### Crystals of space group R3m compared by densities of states near the Fermi level

Calculations with SCAN, run in VASP, supplied the densities of states near the Fermi level of the 10 crystals of space group R3m collected in the table below. These calculations started from structures already relaxed with rev-vdW-DF2. Unlike the other columns, the mean atomic mass needs no calculation of this kind, since it comes straight from the formula.

| crystal | DOS within 0.2 eV of the Fermi level (states/eV per atom) | mean atomic mass (u) |
|---|---|---|
| Si4GeC3 | 0.23 | 27.63 |
| TiSiSnC | 0.49 | 51.67 |
| SnGeSiC | 0.35 | 57.86 |
| In4GeC2 | 0.27 | 79.42 |
| SiSnPbC | 0.36 | 91.50 |
| Ga2Te2Se | 0.39 | 94.72 |
| GeSnPbC | 0.19 | 102.64 |
| GePb4C3 | 0.21 | 117.18 |
| SiPbSb2 | 0.26 | 119.70 |
| Au4GeC2 | 0.40 | 126.36 |

Knowing the mean atomic mass of a crystal here says little about its density of states near the Fermi level, as the two do not follow each other in any clear way. At one end of the range stands TiSiSnC, whose density of states near the Fermi level of 0.49 states/eV per atom is the highest here. At the other end is GeSnPbC, with 0.19 states/eV per atom. The 4 crystals in the table that contain lead have a mean density of states near the Fermi level of 0.26 states/eV per atom, compared with 0.35 states/eV per atom for the rest.